The values in the following table are the degree of spin polarisation near the Fermi level, density of states near the Fermi level and net spin moment per atom of 6 crystals of space group P-3m1 that contain tellurium. I obtained them from rVV10 calculations carried out in VASP 6.6.1.

```
crystal	degree of spin polarisation (%)	DOS within 0.2 eV of the Fermi level (states/eV per atom)	net moment per atom (μB)
Cr2Pb2Te5	62.7	0.3	0.69
Mn2Pb2Te5	68.3	0.4	0.91
CrTe2	44.8	0.5	0.82
V2Sn2Te5	91.6	0.7	0.46
V2Pb2Te5	91.3	0.8	0.46
ReTeSe	27.9	0.8	0.23
```

I find the highest degree of spin polarisation near the Fermi level for V2Sn2Te5 and the lowest for ReTeSe, at 91.6 % and 27.9 % respectively. I find no clear connection between net spin moment per atom and degree of spin polarisation near the Fermi level among these crystals.